For 17 crystals of space group C222, the mean nearest-neighbour distance and density were calculated with PET-OMat-S, using UPET 0.3.1. The results are given in the following table. The mean atomic mass in the table is not a result of the calculations. It follows directly from the chemical formula.

\begin{tabular}{lrrr}
\hline
crystal & mean nearest-neighbour distance (Å) & mean atomic mass (u) & density (g/cm³) \\
\hline
GaGe2Sb3Se8 & 2.759 & 86.6 & 5.62 \\
HfV2MoO8 & 1.979 & 42.0 & 5.52 \\
Ta2MoSi6 & 2.562 & 69.6 & 8.08 \\
ZrTi2NbSi6Ge2 & 2.603 & 49.5 & 5.32 \\
In6AsP5 & 2.589 & 76.6 & 4.72 \\
HfTi3O8 & 1.957 & 37.5 & 5.05 \\
ZrTa2Si6 & 2.604 & 69.1 & 7.49 \\
Al4GaInAs6 & 2.500 & 61.8 & 4.19 \\
Na4Au3PdPb4 & 2.956 & 134.8 & 9.04 \\
Ga3SbAs2 & 2.535 & 80.1 & 5.15 \\
TiTa2Si6 & 2.569 & 64.3 & 7.34 \\
ZrGe3O8 & 1.930 & 36.4 & 5.13 \\
ZnBe2F6 & 1.603 & 21.9 & 2.35 \\
HfTa2Si6 & 2.596 & 78.8 & 8.61 \\
Cd3HgAs8 & 2.570 & 94.8 & 5.86 \\
TiMo2Si6 & 2.529 & 45.4 & 5.51 \\
Hf3VO8 & 2.016 & 59.5 & 7.32 \\
\hline
\end{tabular}

In general, the mean atomic mass is higher where the mean nearest-neighbour distance is larger. An exception is found in ZrTi2NbSi6Ge2 and Ga3SbAs2: the mean nearest-neighbour distance of ZrTi2NbSi6Ge2 is larger (2.603 Å against 2.535 Å), but its mean atomic mass of 49.5 u is lower than the 80.1 u of Ga3SbAs2. Of all entries, Na4Au3PdPb4 has the largest mean nearest-neighbour distance (2.956 Å) and ZnBe2F6 the smallest (1.603 Å).